The following 10 crystals of space group Fd-3m that contain oxygen are listed with their density and lattice parameter a, as calculated in LAMMPS 22 Jul 2025 with rigid-ion Morse.

| crystal | density (g/cm³) | a (Å) |
|---|---|---|
| Gd2Sn2O7 | 7.5 | 10.57 |
| Sc2Sn2O7 | 5.4 | 10.23 |
| Sc2Ge2O7 | 5.0 | 9.71 |
| Sc2Ti2O7 | 4.1 | 9.92 |
| Sc2Si2O7 | 4.0 | 9.48 |
| Al2Si2O7 | 3.9 | 9.11 |
| CaMgO2 | 3.5 | 9.04 |
| GeO2 | 2.8 | 7.93 |
| SiO2 | 2.0 | 7.42 |
| TiO2 | 1.9 | 8.24 |

In most cases, the larger the lattice parameter a, the higher the density. Sc2Ti2O7 and Sc2Ge2O7 depart from this. The lattice parameter a of Sc2Ti2O7 is larger (9.92 Å against 9.71 Å), but its density is lower (4.1 g/cm³ against 5.0 g/cm³). The mean lattice parameter a is 9.84 Å among the 4 crystals that contain scandium and 8.72 Å among the others.